# Electron affinity, minimum direct gap, surface energy and ionisation energy of films with (110) faces

Each of the 13 films with (110) faces in the table was calculated with r2SCAN in VASP 6.6.1, and the table gives the resulting electron affinity, minimum direct gap, surface energy and ionisation energy.

| crystal | crystal structure | film | electron affinity (eV) | minimum direct gap (eV) | surface energy (J/m²) | ionisation energy (eV) |
|---|---|---|---|---|---|---|
| ZnF2(110) | rutile | 13.6 Å | 4.77 | 3.74 | 0.6 | 8.5 |
| LuVO4(110) | I4_1/amd | 10.0 Å | 4.88 | 3.06 | 1.0 | 7.9 |
| BeSe(110) | zinc blende | 5.4 Å | 4.02 | 2.75 | 0.6 | 6.4 |
| CdZnS2(110) | I-42d | 4.0 Å | 3.50 | 2.83 | 0.4 | 6.3 |
| ZnO(110) | zinc blende | 8.1 Å | 4.46 | 1.61 | 1.2 | 6.1 |
| Mg2SeS(110) | P4/mmm | 5.3 Å | 2.49 | 3.54 | 0.4 | 5.9 |
| GaN(110) | zinc blende | 8.0 Å | 4.03 | 2.00 | 2.0 | 5.9 |
| LiGe2N3(110) | Cmc2_1 | 14.3 Å | 2.93 | 3.02 | 1.5 | 5.9 |
| In2SbAs(110) | I-42d | 6.7 Å | 4.41 | 0.78 | 0.5 | 4.9 |
| Ba2CaMoO6(110) | Fm-3m | 5.9 Å | 2.03 | 3.02 | 1.0 | 4.9 |
| BiAsSe(110) | Pnma | 7.0 Å | 4.32 | 0.51 | 0.4 | 4.8 |
| GaSb(110) | zinc blende | 6.6 Å | 4.55 | 0.71 | 0.6 | 4.8 |
| ScAlN2(110) | P4/mmm | 15.0 Å | 2.20 | 1.54 | 1.1 | 3.7 |

As a rule, though not without exceptions, the minimum direct gap is larger for crystals whose ionisation energy is higher. The comparison of ZnO(110) with Ba2CaMoO6(110) runs against the tendency: the ionisation energy of ZnO(110) is higher (6.1 eV against 4.9 eV), whereas its minimum direct gap is smaller (1.61 eV against 3.02 eV). Here, too, the tendency does not hold. For BeSe(110), the ionisation energy is higher than for Mg2SeS(110) (6.4 eV and 5.9 eV), whereas the minimum direct gap is smaller (2.75 eV and 3.54 eV).